### Longitudinal speed of sound, elastic constant C13 and Debye temperature of crystals of space group P6_3/mmc

Table of longitudinal speed of sound, elastic constant C13 and Debye temperature for 12 crystals of space group P6_3/mmc. The calculations were done in Quantum ESPRESSO with PBEsol.

| crystal | longitudinal speed of sound (km/s) | C13 (GPa) | elastic Debye temperature (K) |
|---|---|---|---|
| ScAl3C3 | 10.4 | 71.9 | 947.3 |
| Ti2SiN | 8.7 | 134.9 | 735.4 |
| KNbS2 | 5.9 | 35.9 | 426.1 |
| Hf2SN2 | 5.4 | 106.5 | 391.6 |
| SrHCl | 4.5 | 24.1 | 332.9 |
| SrAuSb | 3.4 | 23.4 | 212.8 |
| Sn | 3.6 | 20.6 | 203.7 |
| BaAuSb | 3.3 | 25.6 | 200.2 |
| NaAuTe | 2.7 | 12.4 | 150.4 |
| BaNa2 | 2.7 | 4.2 | 150.0 |
| NaAuSe | 2.8 | 14.9 | 148.3 |
| K3Bi | 2.6 | 3.4 | 134.5 |

The elastic constant C13 runs from 3.4 GPa for K3Bi up to 134.9 GPa for Ti2SiN. On the whole, crystals with a higher elastic constant C13 also have a higher longitudinal speed of sound, though not every pair follows this. BaAuSb and Sn don't fit this. The elastic constant C13 of BaAuSb is higher (25.6 GPa vs. 20.6 GPa), but its longitudinal speed of sound of 3.3 km/s is lower than the 3.6 km/s of Sn.